## Volume per atom, density, elastic constant C11 and formation energy of crystals that contain zinc

We report volume per atom, density, elastic constant C11 and formation energy of 11 crystals that contain zinc, all computed with PBEsol+D3 using SIESTA 5.4.2.

```
crystal,structure,volume per atom (Å³),density (g/cm³),C11 (GPa),formation energy (eV/atom)
ZnS,zinc blende,19.1,4.227,131.4,-0.81
MgZnSe2,R3m,24.1,4.266,87.8,-0.88
Mg2Zn3O5,R3m,11.8,4.583,216.1,-2.02
ZnGeBr6,R3,26.6,4.821,54.2,-0.89
ZnSiN2,R3m,10.3,4.882,331.4,-0.88
Zn4TeS3,P3m1,20.6,4.887,113.7,-0.71
LiZnAs,half-Heusler,16.5,4.950,108.6,-0.48
Zn2TeSe,P3m1,25.2,5.546,87.2,-0.34
Zn3Te2S,I-4m2,24.0,5.573,109.3,-0.40
ZnO,zinc blende,11.7,5.776,136.7,-1.55
ZnIn2SnO6,R3,12.1,6.991,283.3,-1.70
```

Among these crystals, ZnSiN2 shows the highest elastic constant C11 and ZnGeBr6 the lowest, with 331.4 GPa and 54.2 GPa. Where the volume per atom is larger, the elastic constant C11 is usually lower. Compared with LiZnAs, Zn4TeS3 has a larger volume per atom, 20.6 Å³ against 16.5 Å³, but a higher elastic constant C11, 113.7 GPa against 108.6 GPa.